# Table of crystals of 5 elements with formation energy and band gap

Below are 11 crystals of 5 elements. The columns give their formation energy and band gap. These values come from r2SCAN calculations in GPAW 26.7.0.

| crystal | formation energy (eV/atom) | band gap (eV) |
|---|---|---|
| MgCd6Hg5Te6S6 (P31m) | -0.5033 | 0.000 |
| TaNbCrMoC2 (P3m1) | -0.3129 | 0.000 |
| HfCu2HgSeS3 (Cm) | -0.7406 | 0.762 |
| ZrHfTiGeO8 (P222) | -3.1541 | 3.337 |
| Si2GeSnPbC3 (Pm) | 0.5698 | 0.000 |
| Cu2HgSiTe3Se (Cc) | -0.1090 | 0.000 |
| GeSnBiSb3Te8 (Pm) | -0.0083 | 0.000 |
| Al2InBSb2As2 (Amm2) | -0.0598 | 0.000 |
| CuAgHgGeSe4 (Aem2) | -0.2340 | 0.000 |
| GeSnBi2Sb2Te8 (C2/m) | -0.0030 | 0.000 |
| Si2Ge3SnPbC (Pmm2) | 0.3488 | 0.000 |

The formation energy mostly falls as the band gap grows. A few crystals may break this pattern. Si2GeSnPbC3 has the highest formation energy in the table, at 0.5698 eV/atom. ZrHfTiGeO8 has the lowest, at -3.1541 eV/atom.